### Calculated change in volume per atom and distance to the site's neighbours of arsenic-doped crystals that contain germanium

This table holds calculated change in volume per atom and distance to the site's neighbours for 7 arsenic-doped crystals that contain germanium. The calculations were done in the unnamed code at the LDA level.

| crystal | crystal structure | defect | change in volume (%) | mean distance to neighbours (Å) |
|---|---|---|---|---|
| GeSnSeS3 | C2/m | As-doped, cell of 24 atoms | 0.4 | 2.6339 |
| ZrGeO4 | F222 | As-doped, +1.5% biaxial strain in the (110) plane, cell of 30 atoms | 5.3 | 2.5602 |
| Si4GeSn3 | P-43m | As-doped, cell of 32 atoms | 0.5 | 2.4721 |
| SiGe9 | R3m | As-doped, cell of 40 atoms | 0.9 | 2.4700 |
| Ni4Si3Ge | Pm | As-doped, cell of 32 atoms | 0.2 | 2.4454 |
| Si7Ge3 | Cm | As-doped, cell of 30 atoms | 0.1 | 2.4160 |
| Si4Ge3C | P-43m | As-doped, cell of 64 atoms | 0.1 | 2.3860 |

If one sorts the crystals by distance to the site's neighbours, the change in volume per atom mostly increases along with it: a larger distance to the site's neighbours tends to come with a larger change in volume per atom. One exception is As-doped GeSnSeS3. Its distance to the site's neighbours is larger than that of As-doped SiGe9 (2.6339 Å against 2.4700 Å), and still its change in volume per atom, at 0.4 %, is smaller than that of As-doped SiGe9, at 0.9 %.